This table collects 11 crystals that contain ruthenium together with their degree of spin polarisation near the Fermi level and net spin moment per atom. The values come from calculations with SCAN, run in VASP. The crystal structures themselves come from an earlier relaxation with r2SCAN, a separate method.

```json
[
  {"crystal": "KLaRu2O6 (P4/mmm)", "degree of spin polarisation (%)": 92.4, "net moment per atom (μB)": 0.400},
  {"crystal": "NaLaRu2O6 (P4/mmm)", "degree of spin polarisation (%)": 92.0, "net moment per atom (μB)": 0.400},
  {"crystal": "FeRuBi2O6 (C2/m)", "degree of spin polarisation (%)": 90.3, "net moment per atom (μB)": 0.599},
  {"crystal": "Sr2TaRuO6 (P4/mmm)", "degree of spin polarisation (%)": 81.9, "net moment per atom (μB)": 0.105},
  {"crystal": "Sc2FeRuO6 (C2/m)", "degree of spin polarisation (%)": 81.6, "net moment per atom (μB)": 0.585},
  {"crystal": "Al2FeRuO6 (C2/m)", "degree of spin polarisation (%)": 62.7, "net moment per atom (μB)": 0.640},
  {"crystal": "Hf2Ru3N5 (I4/mmm)", "degree of spin polarisation (%)": 48.5, "net moment per atom (μB)": 0.185},
  {"crystal": "CoPt2RuSi4 (Pm)", "degree of spin polarisation (%)": 21.6, "net moment per atom (μB)": 0.034},
  {"crystal": "SrCaRu2O6 (I-42m)", "degree of spin polarisation (%)": 20.7, "net moment per atom (μB)": 0.026},
  {"crystal": "CaRu2PbO6 (I-42m)", "degree of spin polarisation (%)": 7.3, "net moment per atom (μB)": 0.073},
  {"crystal": "CoPdPtRu (Pmmm)", "degree of spin polarisation (%)": 6.3, "net moment per atom (μB)": 1.206}
]
```

For this set of crystals, there is no clear link between the net spin moment per atom and the degree of spin polarisation near the Fermi level. The largest net spin moment per atom belongs to CoPdPtRu (1.206 μB), and the smallest to SrCaRu2O6 (0.026 μB).